**Calculated maximum gap near the Fermi level and maximum shift of a host atom of point defects in crystals that contain aluminium**

With VASP, the maximum gap near the Fermi level and maximum shift of a host atom were computed at the PBE level for 11 point defects in crystals that contain aluminium, which are collected in the following table.

```
crystal    crystal structure                                                                        defect  max. gap near the Fermi level (eV)  max. shift of a host atom (Å)
Al5CuS8                F-43m                           S vacancy (next to 3 Al and 1 Cu), cell of 27 atoms                                 0.8                           0.60
AlN                 wurtzite                                              O interstitial, cell of 37 atoms                                 3.8                           0.55
ScAlIn2O6                 Cm                             Al-on-In antisite (6-fold site), cell of 30 atoms                                 2.0                           0.40
Al3Sb2As                Imm2    Al-on-Sb antisite, −1% biaxial strain in the (001) plane, cell of 30 atoms                                 0.6                           0.20
Al3SbAs2                P3m1                             As-on-Sb antisite (site 2 of 2), cell of 36 atoms                                 0.5                           0.15
AlGaIn2O6              P-6m2                                             Li interstitial, cell of 31 atoms                                 1.5                           0.15
AlGa2As3                  Cm  Cu interstitial, −1.6% biaxial strain in the (10-10) plane, cell of 25 atoms                                 0.5                           0.14
Al2GaN3                   Cm                                     N vacancy (site 3 of 6), cell of 23 atoms                                 2.0                           0.13
Al3GaO6                   R3                             Ga-on-Al antisite (site 2 of 3), cell of 40 atoms                                 4.4                           0.07
AlGa6InN8                 Cm                             Al-on-Ga antisite (site 6 of 6), cell of 32 atoms                                 1.4                           0.06
GaAlP2                   R3m                                           Ga-on-Al antisite, cell of 28 atoms                                 1.6                           0.01
```

From these values, no systematic dependence of the maximum gap near the Fermi level on the maximum shift of a host atom can be identified. Among the listed crystals, the maximum shift of a host atom of the S vacancy in Al5CuS8 is largest and that of the Ga-on-Al antisite in GaAlP2 is smallest, with 0.60 Å and 0.01 Å respectively.